For 12 crystals of four elements, the densities of states near the Fermi level were calculated with LDA in GPAW 26.7.0. The results are given in the following table. The geometries were taken from an earlier relaxation with rev-vdW-DF2. The mean atomic mass listed in the table is obtained from the formula and not from the calculations. These results do not indicate whether each crystal can actually be made, and some of the crystals exist only on paper.

```
crystal     structure  mean atomic mass (u)  DOS within 0.2 eV of the Fermi level (states/eV per atom)
Y2AlAuSe5        P3m1                  88.5                                                       0.14
ReMoSe2S2       P-6m2                  84.0                                                       0.39
Si2SnPbC2        P3m1                  67.7                                                       0.30
CdCuH2F2         Cmmm                  36.0                                                       0.24
VGe2SbTe5        P3m1                 106.2                                                       0.46
TaWP2I2         P-6m2                 113.4                                                       0.83
Cr2SeI2O         Pmm2                  75.5                                                       0.47
CdHgH2F2         Cmmm                  58.8                                                       0.16
TaInPI           P3m1                 113.4                                                       0.57
Cd3SnTeSe3       Pmmm                 102.6                                                       0.21
WPbSeS3          P3m1                  94.4                                                       0.36
Re2Te2SeS        P3m1                 123.1                                                       0.93
```

The data indicate that density of states near the Fermi level and mean atomic mass tend to increase together. A higher density of states near the Fermi level is mostly accompanied by a higher mean atomic mass. One exception is Cr2SeI2O, compared with Cd3SnTeSe3. Although the density of states near the Fermi level of Cr2SeI2O is higher (0.47 states/eV per atom against 0.21 states/eV per atom), its mean atomic mass (75.5 u) is lower than that of Cd3SnTeSe3 (102.6 u). The highest density of states near the Fermi level in the table belongs to Re2Te2SeS (0.93 states/eV per atom). The lowest belongs to Y2AlAuSe5 (0.14 states/eV per atom).